Table of electron affinity, ionisation energy and band gap for films that contain germanium

For 10 films that contain germanium, the electron affinity, ionisation energy and band gap were calculated with r2SCAN+rVV10 using VASP. The results are collected in the following table. The underlying structures are those obtained from an earlier relaxation with r2SCAN.

```json
[
  {"crystal": "Ge2Sn(100)", "crystal structure": "C2/m", "film": "18.9 Å, H-capped", "electron affinity (eV)": 4.138, "ionisation energy (eV)": 4.350, "band gap (eV)": 0.21},
  {"crystal": "SiGe3(100)", "crystal structure": "C2/m", "film": "19.5 Å, H-capped", "electron affinity (eV)": 3.608, "ionisation energy (eV)": 4.521, "band gap (eV)": 0.91},
  {"crystal": "SiGe2(100)", "crystal structure": "Imma", "film": "7.9 Å, H-capped", "electron affinity (eV)": 3.220, "ionisation energy (eV)": 4.643, "band gap (eV)": 1.42},
  {"crystal": "SiGe(110)", "crystal structure": "zinc blende", "film": "9.8 Å, H-capped", "electron affinity (eV)": 3.370, "ionisation energy (eV)": 4.658, "band gap (eV)": 1.29},
  {"crystal": "SiGe2C(11-20)", "crystal structure": "P3m1", "film": "7.1 Å", "electron affinity (eV)": 4.572, "ionisation energy (eV)": 4.840, "band gap (eV)": 0.27},
  {"crystal": "Ge3Sn(11-20)", "crystal structure": "R3m", "film": "4.2 Å, H-capped", "electron affinity (eV)": 3.095, "ionisation energy (eV)": 5.035, "band gap (eV)": 1.94},
  {"crystal": "SiGeSn(11-20)", "crystal structure": "P3m1", "film": "4.2 Å, H-capped", "electron affinity (eV)": 2.929, "ionisation energy (eV)": 5.085, "band gap (eV)": 2.16},
  {"crystal": "Sc2HfGeO7(010)", "crystal structure": "Cm", "film": "8.8 Å", "electron affinity (eV)": 2.569, "ionisation energy (eV)": 7.019, "band gap (eV)": 4.45},
  {"crystal": "ZrGeO4(010)", "crystal structure": "Cmmm", "film": "13.4 Å", "electron affinity (eV)": 5.944, "ionisation energy (eV)": 7.684, "band gap (eV)": 1.74},
  {"crystal": "TiGeO4(010)", "crystal structure": "Cmmm", "film": "12.9 Å", "electron affinity (eV)": 6.432, "ionisation energy (eV)": 8.134, "band gap (eV)": 1.70}
]
```

The crystals Sc2HfGeO7(010) and Ge2Sn(100) mark the two ends of the range in band gap, with 4.45 eV and 0.21 eV, respectively. Ordering the crystals by ionisation energy shows that the band gap mostly follows. Those with a higher ionisation energy usually have a larger band gap. A counterexample is provided by TiGeO4(010) and SiGeSn(11-20). The former has the higher ionisation energy, 8.134 eV as opposed to 5.085 eV, but the smaller band gap, 1.70 eV as opposed to 2.16 eV. Taken as a group, the 3 crystals that contain oxygen have a mean band gap of 2.63 eV, against 1.17 eV for the rest of the table.